**Crystals that contain carbon and their minimum direct gaps**

This table presents the minimum direct gaps of 12 crystals that contain carbon. The values were computed with DD-RSH-CAM using the unnamed code. Before the calculations, the structures were relaxed with HSE06+D3. The mean atomic mass is obtained from the formula, not from the computational results.

| crystal | minimum direct gap (eV) | mean atomic mass (u) |
|---|---|---|
| PH2C8SF3 (P-1) | 3.49 | 14.5 |
| CdH6C2 (P2_1/c) | 6.60 | 15.8 |
| MgH6C2 (P2_1/c) | 6.54 | 6.0 |
| ZnH6C2 (P2_1/c) | 7.39 | 10.6 |
| PdH12C12N2Cl4 (P-1) | 4.05 | 14.0 |
| HgH6C2 (P2_1/c) | 6.98 | 25.6 |
| Se2C (rutile) | 4.54 | 56.7 |
| H2C8SNF3 (P-1) | 4.43 | 13.4 |
| Se2C (Pnma) | 4.65 | 56.7 |
| H4C9N2O (C2/m) | 3.89 | 9.8 |
| Te2C (Pnma) | 2.26 | 89.1 |
| CS2 (Pnma) | 6.10 | 25.4 |

The minimum direct gap is largest for ZnH6C2, with 7.39 eV, and smallest for Te2C, with 2.26 eV. Within this set, the minimum direct gap does not follow the mean atomic mass in any recognizable way.